Below are ionisation energy, electron affinity and band gap of 9 films with (100) faces that contain oxygen. We calculated them with CP2K at the PBE level. Structure relaxation was done separately, with PBEsol.

| crystal | crystal structure | film | ionisation energy (eV) | electron affinity (eV) | band gap (eV) |
|---|---|---|---|---|---|
| Ca4SbAsO(100) | I4mm | 9.1 Å | 2.8 | 2.404 | 0.4 |
| LaAgSO(100) | P4/nmm | 8.1 Å | 4.0 | 2.724 | 1.3 |
| Na3VO4(100) | I-42m | 5.0 Å | 4.5 | 1.902 | 2.6 |
| Mg5ZnO6(100) | C2/m | 12.7 Å | 5.3 | 1.933 | 3.3 |
| Sr2HfSnO6(100) | I4/m | 5.7 Å | 5.4 | 2.430 | 3.0 |
| TiSiO4(100) | Pmn2_1 | 8.4 Å | 6.3 | 4.108 | 2.2 |
| TiO2(100) | P4_2/mnm | 11.5 Å | 7.6 | 5.528 | 2.1 |
| TiSnO4(100) | I-4m2 | 3.8 Å | 7.8 | 4.931 | 2.8 |
| GaPO4(100) | I-4 | 7.4 Å | 8.5 | 5.322 | 3.2 |

On the whole, the electron affinity is larger in crystals whose ionisation energy is higher. An example against the trend: Na3VO4(100) has an ionisation energy of 4.5 eV, Ca4SbAsO(100) one of 2.8 eV. The electron affinity of Na3VO4(100) is 1.902 eV, which is smaller than 2.404 eV for Ca4SbAsO(100). Of all entries, GaPO4(100) has the highest ionisation energy, 8.5 eV. Ca4SbAsO(100) has the lowest one, 2.8 eV.